## Calculated formation energy and density of states near the Fermi level of crystals of space group R-3m

This table collects calculated formation energy and density of states near the Fermi level for 13 crystals of space group R-3m, obtained with PBE as implemented in GPAW. The column of mean atomic mass derives from the chemical formula rather than from the calculations.

```
crystal     mean atomic mass (u)  formation energy (eV/atom)  DOS within 0.2 eV of the Fermi level (states/eV per atom)
NiCu5                         63                       0.409                                                      0.516
Al4CuIr                       61                      -0.442                                                      0.345
ZnCd2Ag4Pd                   104                      -0.080                                                      0.284
LaTaP2Br2                     90                      -0.536                                                      0.299
ZrNiSi4                       44                      -0.404                                                      0.283
ScAlP2                        33                      -0.868                                                      0.136
In2TeC                        92                       0.634                                                      0.345
AgSbTe2                      121                      -0.085                                                      0.234
Hg2PBr                       128                      -0.012                                                      0.318
ZnHgSe2                      106                      -0.228                                                      0.410
HfTiH4                        38                      -0.470                                                      0.384
Ti4AlW2Sn                     88                      -0.204                                                      0.494
MoB2                          39                      -0.449                                                      0.321
```

Of all entries, In2TeC has the highest formation energy (0.634 eV/atom) and ScAlP2 the lowest (-0.868 eV/atom). On the whole, the formation energy follows the mean atomic mass, with a higher mean atomic mass usually accompanied by a higher formation energy. This does not hold for ZnHgSe2 and NiCu5. The mean atomic mass of ZnHgSe2 is higher (106 u against 63 u), while its formation energy is lower (-0.228 eV/atom against 0.409 eV/atom). A mean formation energy of -0.505 eV/atom holds for the 3 crystals that contain aluminium, against -0.122 eV/atom for all others.